For 11 crystals that contain phosphorus, the table lists formation energy and elastic constant C33 as calculated at the PET-OMAD-S level in UPET 0.3.1. I did not calculate the mean atomic mass. It follows from the chemical formula. Whether all of these crystals can be made is not something these calculations show. Some of them exist only on paper.

```
crystal	structure	mean atomic mass (u)	formation energy (eV/atom)	C33 (GPa)
Cd3Ag3AsP2	P-6	89	0.10	100.1
AlBiAsP	P3m1	85	-0.01	67.7
GaIn2SbP2	P3m1	81	-0.11	113.7
In4As3P	I-42m	89	-0.20	78.1
Ga3SbAsP	P3m1	73	-0.23	127.9
Cs4HgP2	R-3m	113	-0.39	34.8
TaNb2WP4	R3m	84	-0.45	271.1
Al2GaPN2	P3m1	30	-0.64	301.9
Mg2PI	R-3m	52	-0.83	74.9
TaP	WC type	106	-1.01	405.1
Sr6GaP5	P6_3/mcm	63	-1.03	72.0
```

Of all entries, TaP shows the highest elastic constant C33 (405.1 GPa) and Cs4HgP2 the lowest (34.8 GPa). There is no evident tendency linking elastic constant C33 and formation energy among these entries.